**Crystals that contain palladium, with Fermi velocity and density of states at the Fermi level**

Calculated Fermi velocity and density of states at the Fermi level are tabulated for 6 crystals that contain palladium. Calculations were done with PBE in CP2K 2026.2. Prior to these calculations, all structures had been relaxed with PBEsol. Mean atomic masses are taken from the formulas, not from the calculations.

| crystal | mean Fermi velocity (×10⁵ m/s) | DOS at the Fermi level (states/eV per atom) | mean atomic mass (u) |
|---|---|---|---|
| PdSi (Pmmn) | 7.29 | 0.244 | 67.25 |
| FePd3 (Cu3Au type) | 3.27 | 0.654 | 93.78 |
| PdSi (zinc blende) | 9.86 | 0.437 | 67.25 |
| TiPdGe2 (Pmm2) | 3.63 | 0.623 | 74.89 |
| NiPdGe2 (P4mm) | 6.55 | 0.291 | 77.59 |
| PdPtGe2 (P4mm) | 9.62 | 0.156 | 111.69 |

Where the density of states at the Fermi level is higher, the Fermi velocity is usually lower. Compare PdSi (zinc blende) (density of states at the Fermi level 0.437 states/eV per atom, Fermi velocity 9.86 ×10⁵ m/s) with PdSi (Pmmn) (density of states at the Fermi level 0.244 states/eV per atom, Fermi velocity 7.29 ×10⁵ m/s). PdSi (zinc blende) has the higher density of states at the Fermi level, yet the higher Fermi velocity. PdSi (zinc blende) has the highest Fermi velocity in the table, at 9.86 ×10⁵ m/s. FePd3 has the lowest, at 3.27 ×10⁵ m/s.